The following table covers 11 crystals of two elements and gives their volume per atom and density as calculated with PBE+rVV10 in VASP 6.6.1. The formula alone sets the mean atomic mass, so this column is not a calculated result.

```
crystal     structure  volume per atom (Å³)  density (g/cm³)  mean atomic mass (u)
TaSe2       CdI2 type                 22.17             8.46                 113.0
PbSe        rock salt                 29.43             8.07                 143.1
PbTe        rock salt                 34.61             8.03                 167.4
MoTe2        P6_3/mmc                 25.33             7.67                 117.0
MoSe2        P6_3/mmc                 20.84             6.74                  84.6
LaTe        rock salt                 33.59             6.59                 133.3
InAs      zinc blende                 29.16             5.40                  94.9
TiSi2            Fddd                 14.08             4.09                  34.7
Li2Se    antifluorite                 17.77             2.89                  31.0
ScF3        ReO3 type                 16.70             2.53                  25.5
AlCl        rock salt                 27.37             1.89                  31.2
```

PbTe tops the table in volume per atom with 34.61 Å³. TiSi2 sits at the bottom with 14.08 Å³. In general, where the volume per atom is larger, the mean atomic mass is higher too. Compare InAs and MoTe2. The volume per atom of InAs is larger, 29.16 Å³ against 25.33 Å³, yet its mean atomic mass of 94.9 u is lower than the 117.0 u of MoTe2. The tendency also fails for Li2Se relative to TiSi2. The volume per atom of Li2Se is larger, at 17.77 Å³ against 14.08 Å³, but its mean atomic mass is lower, at 31.0 u against 34.7 u. Splitting the table, the 3 crystals that contain tellurium give a mean volume per atom of 31.18 Å³, the remaining ones 22.19 Å³.